The following values of the band gaps refer to 11 crystals that contain oxygen and were obtained from r2SCAN calculations performed with GPAW 26.7.0. The structural parameters on which these values rest were obtained in an earlier relaxation with PBE. While the other quantities are calculated, the mean atomic mass is fixed by the chemical formula.

```
crystal	structure	band gap (eV)	mean atomic mass (u)
TaNbCu2O6	R3	0.667	49.7
AlGaO3	R-3c	3.517	28.9
LiInO	P4_222	0.000	45.9
SrTi2PbO6	P4mm	2.181	48.7
PbTiO3	R3m	2.702	60.6
LiMoP2O8	P3	0.000	24.4
ZnAl2Ga2CdO8	C2/m	2.225	35.7
AlGaO3	C2/m	3.806	28.9
SiO2	fluorite	2.399	20.0
LuSc2AlO6	R3	4.970	38.8
HfO2	I4_1/amd	4.984	70.2
```

Within this table, the band gap and the mean atomic mass show no clear relation to each other. Although the band gap of LuSc2AlO6 (4.970 eV) is close to that of HfO2 (4.984 eV), their mean atomic mass values, 38.8 u and 70.2 u, are distinctly different.